BLYP calculations in Quantum ESPRESSO 7.5 gave the band gaps listed here for 8 crystals of two elements. Before these calculations, the crystal structures had been relaxed with PBE. Mean atomic masses come from the formulas, not from the calculations.

| crystal | structure | band gap (eV) | mean atomic mass (u) |
|---|---|---|---|
| ZrO2 | Pca2_1 | 3.9 | 41 |
| TiZn2 | P6_3/mmc | 0.0 | 60 |
| TiSi | Pnma | 0.0 | 38 |
| TiAl2 | Fddd | 0.0 | 34 |
| SiC | zinc blende | 1.7 | 20 |
| Rb2O | R-3m | 0.3 | 62 |
| SiC | wurtzite | 2.6 | 20 |
| TiAl3 | I4/mmm | 0.0 | 32 |

There is no clear link between mean atomic mass and band gap here. The 4 crystals that contain titanium have a mean band gap of 0.0 eV, the others one of 2.1 eV.